The table below lists the bulk modulus and Poisson's ratio of 6 crystals with the half-Heusler structure that contain tin, calculated with SevenNet-0 in SevenNet 0.13.0.

| crystal | bulk modulus (GPa) | Poisson's ratio |
|---|---|---|
| HfNiSn | 125.7 | 0.3827 |
| TiNiSn | 123.2 | 0.3705 |
| ZrNiSn | 116.4 | 0.3811 |
| ErAgSn | 72.7 | 0.3838 |
| LuHgSn | 65.4 | 0.4721 |
| ErHgSn | 61.7 | 0.4629 |

The highest bulk modulus in the table belongs to HfNiSn, with 125.7 GPa. The lowest belongs to ErHgSn, with 61.7 GPa. Crystals with a higher bulk modulus tend to have a lower Poisson's ratio. The trend does not hold for every pair. HfNiSn has the higher bulk modulus (125.7 GPa against 123.2 GPa), yet its Poisson's ratio is higher than that of TiNiSn (0.3827 against 0.3705).